For 16 hydrogen interstitials in crystals that contain carbon, the maximum shift of a host atom and defect formation energy were calculated with MACE-MPA-0. The calculations were run in MACE 0.3.16, and the results are collected in the table.

```
crystal  crystal structure                                                                   defect  max. shift of a host atom (Å)  defect formation energy (eV)
TaSiC2                P3m1                                         H interstitial, cell of 33 atoms                          0.053                          0.29
ZrHfCN                 R3m                                         H interstitial, cell of 29 atoms                          0.078                          1.03
LaC2                I4/mmm                                         H interstitial, cell of 25 atoms                          0.078                          0.05
HfC              rock salt                                         H interstitial, cell of 33 atoms                          0.081                          0.78
Ti2SnC            P6_3/mmc                                         H interstitial, cell of 33 atoms                          0.107                          0.21
ScAlCO              P6_3mc                                         H interstitial, cell of 33 atoms                          0.117                          0.76
SiC            zinc blende                                         H interstitial, cell of 55 atoms                          0.154                          1.83
Si5SnC6               P3m1                                         H interstitial, cell of 37 atoms                          0.192                          0.86
TiSi4C5               P3m1                                         H interstitial, cell of 41 atoms                          0.210                          0.45
SiSnC2                P3m1                                         H interstitial, cell of 33 atoms                          0.228                          0.78
SiSn3C4              P-43m                                         H interstitial, cell of 33 atoms                          0.230                          0.71
C                 I4_1/amd  H interstitial, −1% biaxial strain in the (001) plane, cell of 33 atoms                          0.310                          3.84
GeC7                 P-43m                                         H interstitial, cell of 65 atoms                          0.417                          0.93
Si5GeC6               P3m1                                         H interstitial, cell of 49 atoms                          0.661                          1.76
Si9SnC2                 Cm                                         H interstitial, cell of 37 atoms                          0.908                         −0.05
Si4Ge3C               Amm2                                         H interstitial, cell of 33 atoms                          1.094                         −0.68
```

The defect formation energy of the H interstitial in C, 3.84 eV, is the highest value in the table. At the other end, −0.68 eV is obtained for the H interstitial in Si4Ge3C. Between maximum shift of a host atom and defect formation energy, no clear connection can be made out for these crystals.